### Data set: point defects in crystals that contain arsenic and their distance to the site's neighbours, substitution energy, density of states near the Fermi level and change in volume per atom

The distance to the site's neighbours, substitution energy, density of states near the Fermi level and change in volume per atom of 7 point defects in crystals that contain arsenic are given below. These values come from calculations with PBE in VASP 6.6.1.

\begin{tabular}{lrrrrrr}
\hline
crystal & crystal structure & defect & mean distance to neighbours (Å) & substitution energy (eV) & DOS within 0.4 eV of the Fermi level (states/eV per atom) & change in volume (\%) \\
\hline
Ga3AsPN & P3m1 & S-doped, cell of 24 atoms & 2.441 & -0.3 & 0.09 & 1.363 \\
InPd5As & P4/mmm & Ga-doped, cell of 28 atoms & 2.538 & -0.1 & 0.27 & -0.001 \\
Ga3Sb2As & P3m1 & Zn-doped, cell of 24 atoms & 2.615 & 0.3 & 0.14 & -0.637 \\
PdAs2 & Pa-3 & Sn-doped, cell of 24 atoms & 2.639 & 0.4 & 0.34 & 1.785 \\
Na2Re2AsP & P4mm & Se-doped, +3\% biaxial strain in the (001) plane, cell of 24 atoms & 2.553 & 0.7 & 0.51 & 0.417 \\
Ca3Hg3As2P & P3 & Si-doped, cell of 27 atoms & 3.057 & 0.9 & 0.35 & -0.445 \\
Mn2As & P4/nmm & Bi-doped, cell of 24 atoms & 2.743 & 2.1 & 0.72 & 3.620 \\
\hline
\end{tabular}

The largest distance to the site's neighbours in the table belongs to Si-doped Ca3Hg3As2P, at 3.057 Å. The smallest belongs to S-doped Ga3AsPN, at 2.441 Å. Next we compare the substitution energy with the distance to the site's neighbours. Crystals with a higher substitution energy mostly have a larger distance to the site's neighbours as well. An example against the trend is Se-doped Na2Re2AsP compared with Zn-doped Ga3Sb2As. With 0.7 eV against 0.3 eV, Se-doped Na2Re2AsP has the higher substitution energy. Its distance to the site's neighbours, however, is smaller: 2.553 Å against 2.615 Å. The defects have no net charge. Atoms removed or added are exchanged with the pure elements.